**Crystals that contain niobium compared by density and volume per atom**

The table lists density and volume per atom for 10 crystals that contain niobium, calculated with PBEsol in the unnamed code. The mean atomic mass is fixed by the chemical formula rather than computed.

```
crystal             density (g/cm³)  mean atomic mass (u)  volume per atom (Å³)
Nb3Al5Co4 (Pm)                6.561                    54                13.697
Li4NbCu3O8 (C2/m)             4.839                    27                 9.422
MgNb (CsCl type)              5.335                    59                18.242
Ta3Nb4VC2N6 (Cm)             10.585                    67                10.525
Ta3Nb4VN8 (Cm)               10.759                    67                10.394
Nb5VCoRh (Pmm2)               8.966                    85                15.679
NbCu3S4 (I-42m)               4.712                    51                18.140
NbW4Si7Ge3 (Cm)               9.818                    83                14.013
TaNb3C2N2 (I4/mmm)            9.886                    64                10.743
HfNbC (Cm)                   10.637                    94                14.748
```

The density and the mean atomic mass tend to rise together: a higher density usually comes with a higher mean atomic mass. Ta3Nb4VC2N6 and Nb5VCoRh go against this. The density is 10.585 g/cm³ for Ta3Nb4VC2N6 and 8.966 g/cm³ for Nb5VCoRh, while the mean atomic mass is 67 u for Ta3Nb4VC2N6 and 85 u for Nb5VCoRh, so Ta3Nb4VC2N6 has the lower mean atomic mass despite its higher density. Nb5VCoRh has heavier atoms than Ta3Nb4VC2N6, yet it is less dense. Each atom takes up 15.679 Å³, against 10.525 Å³ for Ta3Nb4VC2N6, and that accounts for the difference. A close match in density does not mean a close mean atomic mass: Ta3Nb4VN8 (10.759 g/cm³, 67 u) and HfNbC (10.637 g/cm³, 94 u) show this.